# Calculated minimum direct gaps of crystals that contain palladium

For 11 crystals that contain palladium, the minimum direct gaps were calculated with G0W0@PBE using VASP 6.6.1, and the results are collected below. The geometries come from a prior relaxation with PBEsol. Unlike the calculated columns, the mean atomic mass comes from the formula.

```
crystal	minimum direct gap (eV)	mean atomic mass (u)
Cs2PdCl6 (Fm-3m)	3.8	65
Li2PdH4 (I4/mmm)	3.4	18
K2PdS2 (Immm)	3.0	50
K2PdSe2 (Immm)	2.6	69
Cs2PdBr6 (Fm-3m)	2.4	95
HfPdGe (half-Heusler)	2.1	119
HfPdSn (half-Heusler)	1.9	135
ZrPdGe (half-Heusler)	1.8	90
ZrPdSn (half-Heusler)	1.6	105
HfPdPb (half-Heusler)	1.2	164
ZrTiPd2Sn2 (P-4m2)	0.6	98
```

The mean atomic mass is usually lower where the minimum direct gap is larger. Compared with ZrTiPd2Sn2, HfPdSn has a larger minimum direct gap (1.9 eV versus 0.6 eV) and yet a higher mean atomic mass (135 u versus 98 u). HfPdGe and ZrPdGe likewise deviate from the trend. With 2.1 eV, the minimum direct gap of HfPdGe is larger than the 1.8 eV of ZrPdGe, but the mean atomic mass of HfPdGe is higher: 119 u against 90 u. Cs2PdCl6 has the largest minimum direct gap (3.8 eV) and ZrTiPd2Sn2 the smallest minimum direct gap (0.6 eV).